# Density of states near the Fermi level and defect formation energy of point defects in crystals that contain titanium

The following table gathers 13 point defects in crystals that contain titanium, together with their density of states near the Fermi level and defect formation energy as calculated at the PBE+D3(BJ) level in the unnamed code.

```
crystal     crystal structure                                                defect  DOS within 0.4 eV of the Fermi level (states/eV per atom)  defect formation energy (eV)
TiNbS4                  P-6m2                          Ti vacancy, cell of 23 atoms                                                       0.60                         5.806
TiPtSe4                 P-3m1                          Ti vacancy, cell of 35 atoms                                                       0.40                         5.363
LiTi3S6                 P-3m1             S vacancy (site 3 of 3), cell of 39 atoms                                                       0.46                         3.917
TiPtS4                  P-3m1                          Pt vacancy, cell of 23 atoms                                                       0.39                         3.901
Hf4TiSe8S2               P3m1            Se vacancy (site 3 of 8), cell of 44 atoms                                                       0.26                         3.580
HfTiTe4                 P-3m1    Ti-on-Te antisite (next to 3 Hf), cell of 24 atoms                                                       0.62                         3.263
ZrTiTeSe3                  Pm            Se vacancy (site 2 of 3), cell of 23 atoms                                                       0.41                         2.386
ZrTi2SnTe8               P2/m  Te vacancy (next to 2 Ti and 1 Zr), cell of 23 atoms                                                       0.45                         1.903
ZrTi2Se5S                P3m1      S-on-Se antisite (site 4 of 5), cell of 36 atoms                                                       0.26                        −0.413
TiTaSe4                 P-6m2                   Ti-on-Ta antisite, cell of 24 atoms                                                       0.57                        −0.483
TiCl3                     R-3                     Ti interstitial, cell of 33 atoms                                                       0.55                        −0.774
TiSnTe4                  P2/m                   Ti-on-Sn antisite, cell of 24 atoms                                                       0.56                        −1.401
ZrTiSe4                  P2/m                     Ti interstitial, cell of 25 atoms                                                       0.45                        −1.946
```

Grouping the crystals gives the following means for the density of states near the Fermi level: 0.39 states/eV per atom for the 6 that contain selenium, and 0.52 states/eV per atom for the remainder. A plot of the density of states near the Fermi level against the defect formation energy would show the points scattered without a clear trend.

Each defect is neutral, and its energy is given relative to atoms exchanged with the pure elements.